Listed are 6 tin-doped crystals with their maximum atomic spin moment and substitution energy, all computed at the HSE06 level in the unnamed plane-wave code.

```json
[
  {"crystal": "SrAgBiSe3", "crystal structure": "P2_1/m", "defect": "Sn-doped, cell of 24 atoms", "max. spin moment of an atom (μB)": 0.2, "substitution energy (eV)": 0.5},
  {"crystal": "FeCo2Si", "crystal structure": "Heusler", "defect": "Sn-doped, cell of 32 atoms", "max. spin moment of an atom (μB)": 3.3, "substitution energy (eV)": 1.7},
  {"crystal": "Zn2AlCuTe4", "crystal structure": "I-42m", "defect": "Sn-doped, cell of 40 atoms", "max. spin moment of an atom (μB)": 0.1, "substitution energy (eV)": 1.8},
  {"crystal": "CdTe", "crystal structure": "wurtzite", "defect": "Sn-doped, cell of 36 atoms", "max. spin moment of an atom (μB)": 0.5, "substitution energy (eV)": 3.1},
  {"crystal": "V2O3", "crystal structure": "R-3c", "defect": "Sn-doped, cell of 40 atoms", "max. spin moment of an atom (μB)": 2.0, "substitution energy (eV)": 4.2},
  {"crystal": "Y2O3", "crystal structure": "C2/m", "defect": "Sn-doped, cell of 30 atoms", "max. spin moment of an atom (μB)": 0.2, "substitution energy (eV)": 7.0}
]
```

The largest maximum atomic spin moment belongs to Sn-doped FeCo2Si (3.3 μB), the smallest maximum atomic spin moment to Sn-doped Zn2AlCuTe4 (0.1 μB). The maximum atomic spin moment shows no clear dependence on the substitution energy in these data.

Defect energies are for neutral defects, with atoms exchanged with the pure elements.